Calculations with PBEsol in VASP 6.6.1 have now been completed for 8 crystals that contain silver, and the table presents the resulting entropy at 298 K and c-axis product of resistivity and mean free path.

| crystal | entropy at 298 K (J/(K·mol of atoms)) | c-axis product of resistivity and mean free path (×10⁻¹⁶ Ω m²) |
|---|---|---|
| InAg2Au (P-3m1) | 47.72 | 11.653 |
| Ag2H (CdI2 type) | 32.84 | 10.776 |
| AlAg (NiAs type) | 35.63 | 11.098 |
| YAg2 (I4/mmm) | 42.89 | 17.740 |
| NiCu2Ag (P4/mmm) | 33.55 | 8.288 |
| Al3Ag (P-6m2) | 31.89 | 7.858 |
| AlAg (P4/mmm) | 37.38 | 8.318 |
| AgInTe2 (R-3m) | 49.02 | 13.260 |

- Crystals with a higher entropy at 298 K tend to have a larger c-axis product of resistivity and mean free path as well, although the relation is not strict.
- The comparison of InAg2Au with YAg2 runs against this tendency. Although the entropy at 298 K of InAg2Au is higher, at 47.72 J/(K·mol of atoms) compared with 42.89 J/(K·mol of atoms), its c-axis product of resistivity and mean free path of 11.653 ×10⁻¹⁶ Ω m² is smaller than the 17.740 ×10⁻¹⁶ Ω m² of YAg2.
- Averaged over the 3 crystals that contain aluminium, the c-axis product of resistivity and mean free path is 9.091 ×10⁻¹⁶ Ω m². For the remaining crystals the mean is 12.343 ×10⁻¹⁶ Ω m².